## Band gap, mean nearest-neighbour distance and ionisation energy for a set of films with (10-11) faces

Using the unnamed code with PBEsol, I obtained band gap, mean nearest-neighbour distance and ionisation energy for 11 films with (10-11) faces. These are listed in the table.

```json
[
  {"crystal": "CoAs2O6(10-11)", "crystal structure": "P-31m", "film": "12.1 Å", "band gap (eV)": 0.30, "mean nearest-neighbour distance (Å)": 1.83, "ionisation energy (eV)": 6.0},
  {"crystal": "MgZn2N2(10-11)", "crystal structure": "P-3m1", "film": "12.8 Å", "band gap (eV)": 0.34, "mean nearest-neighbour distance (Å)": 2.06, "ionisation energy (eV)": 4.0},
  {"crystal": "GeO2(10-11)", "crystal structure": "P3_121", "film": "13.8 Å", "band gap (eV)": 0.57, "mean nearest-neighbour distance (Å)": 1.72, "ionisation energy (eV)": 7.7},
  {"crystal": "BaCd2As2(10-11)", "crystal structure": "P-3m1", "film": "6.9 Å", "band gap (eV)": 0.58, "mean nearest-neighbour distance (Å)": 2.72, "ionisation energy (eV)": 4.2},
  {"crystal": "CaMg2Sb2(10-11)", "crystal structure": "P-3m1", "film": "14.2 Å", "band gap (eV)": 0.85, "mean nearest-neighbour distance (Å)": 2.87, "ionisation energy (eV)": 4.9},
  {"crystal": "SrMg2As2(10-11)", "crystal structure": "P-3m1", "film": "6.8 Å", "band gap (eV)": 1.53, "mean nearest-neighbour distance (Å)": 2.72, "ionisation energy (eV)": 3.9},
  {"crystal": "ZnGeO3(10-11)", "crystal structure": "R-3", "film": "16.5 Å", "band gap (eV)": 1.71, "mean nearest-neighbour distance (Å)": 1.86, "ionisation energy (eV)": 7.1},
  {"crystal": "Zr2Ge4SeO11(10-11)", "crystal structure": "–", "film": "12 Å, Se at the surface", "band gap (eV)": 2.26, "mean nearest-neighbour distance (Å)": 1.91, "ionisation energy (eV)": 6.1},
  {"crystal": "MgGeO3(10-11)", "crystal structure": "R-3", "film": "16.4 Å", "band gap (eV)": 2.53, "mean nearest-neighbour distance (Å)": 1.88, "ionisation energy (eV)": 5.9},
  {"crystal": "TiZnO3(10-11)", "crystal structure": "R-3", "film": "16.7 Å", "band gap (eV)": 2.82, "mean nearest-neighbour distance (Å)": 1.87, "ionisation energy (eV)": 6.7},
  {"crystal": "SrTa2O6(10-11)", "crystal structure": "P-31m", "film": "10.4 Å", "band gap (eV)": 4.31, "mean nearest-neighbour distance (Å)": 1.97, "ionisation energy (eV)": 7.2}
]
```

On the whole, a higher ionisation energy goes with a smaller mean nearest-neighbour distance in this table. An exception is SrTa2O6(10-11): its ionisation energy (7.2 eV) is higher than that of CoAs2O6(10-11) (6.0 eV), yet its mean nearest-neighbour distance (1.97 Å) is larger than that of CoAs2O6(10-11) (1.83 Å). Likewise, CaMg2Sb2(10-11) does not follow the tendency when compared with MgZn2N2(10-11). With 4.9 eV it has the higher ionisation energy (against 4.0 eV for MgZn2N2(10-11)), while its mean nearest-neighbour distance is larger than that of MgZn2N2(10-11), at 2.87 Å versus 2.06 Å. Averaged over the 7 crystals that contain oxygen, the ionisation energy is 6.7 eV, against 4.2 eV for the remaining ones. The largest value of ionisation energy in this set, 7.7 eV, is that of GeO2(10-11). The smallest, 3.9 eV, is that of SrMg2As2(10-11).